Below are calculated values of the lattice parameter a, band gap and elastic constant C11 for 12 crystals with the cubic perovskite structure. The method throughout was PBEsol, run in VASP 6.6.1. The mean atomic mass given in the table is simply taken from the formula of each crystal. Measured band gaps are usually larger than those obtained with PBEsol.

\begin{tabular}{lrrrr}
\hline
crystal & a (Å) & band gap (eV) & C11 (GPa) & mean atomic mass (u) \\
\hline
SrTaO3 & 4.023 & 0.0 & 416.22 & 63 \\
BaRuO3 & 3.986 & 0.0 & 285.49 & 57 \\
YAlRh3 & 4.452 & 0.0 & 304.75 & 85 \\
HfGeO3 & 4.053 & 1.5 & 379.32 & 60 \\
PbZrO3 & 4.143 & 2.3 & 327.33 & 69 \\
LiCdF3 & 4.354 & 2.4 & 128.99 & 35 \\
NaCdF3 & 4.367 & 2.5 & 127.30 & 38 \\
KCdF3 & 4.397 & 2.9 & 123.16 & 42 \\
LuGaO3 & 3.775 & 3.0 & 366.39 & 59 \\
RbCdF3 & 4.422 & 3.0 & 124.37 & 51 \\
CaTlF3 & 4.428 & 4.3 & 119.39 & 60 \\
RbCaF3 & 4.441 & 6.5 & 117.16 & 37 \\
\hline
\end{tabular}

Elastic constant C11 runs from 117.16 GPa for RbCaF3 up to 416.22 GPa for SrTaO3. On the whole, crystals with a higher elastic constant C11 have a smaller band gap. The tendency is not without exceptions. LuGaO3 goes against this: its elastic constant C11 is higher than that of LiCdF3 (366.39 GPa against 128.99 GPa), yet its band gap is larger (3.0 eV against 2.4 eV). A further case: HfGeO3 has a higher elastic constant C11 than BaRuO3 (379.32 GPa as opposed to 285.49 GPa), and yet the band gap of HfGeO3, 1.5 eV, is larger than that of BaRuO3, 0.0 eV. The elastic constant C11 shows no steady trend down the group in LiCdF3 128.99 GPa, NaCdF3 127.30 GPa, KCdF3 123.16 GPa, RbCdF3 124.37 GPa, although the rest of the formula stays the same.